Calculations with PET-OMAD-S in UPET supplied the surface energy and mean nearest-neighbour distance of the 13 films with (11-20) faces that contain oxygen shown in the table.

| crystal | crystal structure | film | surface energy (J/m²) | mean nearest-neighbour distance (Å) |
|---|---|---|---|---|
| SnPbO2(11-20) | R3m | 7.6 Å | 0.0 | 2.11 |
| Ba2SO(11-20) | P3m1 | 9.2 Å | 0.2 | 2.58 |
| Sc2TeSeO(11-20) | R3m | 5.5 Å | 0.6 | 2.32 |
| MgHfIn2O6(11-20) | P-3m1 | 3.5 Å | 0.6 | 2.03 |
| Zn3CdO4(11-20) | P3m1 | 6.7 Å | 0.9 | 1.93 |
| NaMoO2(11-20) | R-3m | 5.6 Å | 0.9 | 2.08 |
| GaCuO2(11-20) | P6_3/mmc | 6.0 Å | 1.0 | 1.85 |
| LiNbO3(11-20) | R3c | 5.2 Å | 1.0 | 1.87 |
| CuScO2(11-20) | P6_3/mmc | 8.1 Å | 1.1 | 1.87 |
| MgZnO2(11-20) | P3m1 | 4.9 Å | 1.3 | 1.91 |
| MgScGaO4(11-20) | R3m | 5.0 Å | 1.4 | 1.93 |
| CoPdO2(11-20) | R-3m | 4.2 Å | 1.7 | 1.86 |
| WO3(11-20) | P6/mmm | 5.0 Å | 1.9 | 1.82 |

On the whole, the mean nearest-neighbour distance falls as the surface energy rises, though the trend admits exceptions. Take MgScGaO4(11-20) and GaCuO2(11-20). The surface energy of MgScGaO4(11-20) is higher, 1.4 J/m² against 1.0 J/m², but its mean nearest-neighbour distance, 1.93 Å, is larger than that of GaCuO2(11-20), 1.85 Å. Of all entries, the largest mean nearest-neighbour distance belongs to Ba2SO(11-20) (2.58 Å) and the smallest mean nearest-neighbour distance to WO3(11-20) (1.82 Å).